**Formation energy, volume per atom and maximum atomic spin moment for a set of crystals that contain titanium**

The table below lists the formation energy, volume per atom and maximum atomic spin moment of 10 crystals that contain titanium, calculated with PBE in VASP. No calculation is needed for the mean atomic mass, which is fixed by the formula of each crystal.

```
crystal             formation energy (eV/atom)  volume per atom (Å³)  max. spin moment of an atom (μB)  mean atomic mass (u)
TiV2Co9 (R3m)                           -0.193                  11.0                              0.00                    57
Ti6Ga16Ni7 (Fm-3m)                      -0.418                  14.5                              0.00                    63
Ti6Ga16Co7 (Fm-3m)                      -0.367                  14.2                              0.00                    63
La3Ti2AlO9 (P-3m1)                      -3.213                  12.0                              0.33                    46
TiNbO4 (I4_1md)                         -2.808                  11.4                              0.33                    34
Ti2AlCo (P4/mmm)                        -0.351                  14.7                              0.37                    45
Ti6Mn6B (Fd-3m)                         -0.184                  13.4                              1.30                    48
TiV2WO8 (Pm)                            -2.439                  10.7                              1.55                    38
Ti2TaVO8 (Immm)                         -2.829                  10.9                              1.60                    38
Ti5V2Ag21 (P-3m1)                        0.254                  17.8                              2.65                    93
```

The values of mean atomic mass show no clear dependence on maximum atomic spin moment here. When only the 4 crystals that contain vanadium are considered, the mean maximum atomic spin moment is 1.45 μB. The rest average 0.39 μB.

The densities should be read as slightly low, since PBE usually gives volumes a little larger than measured.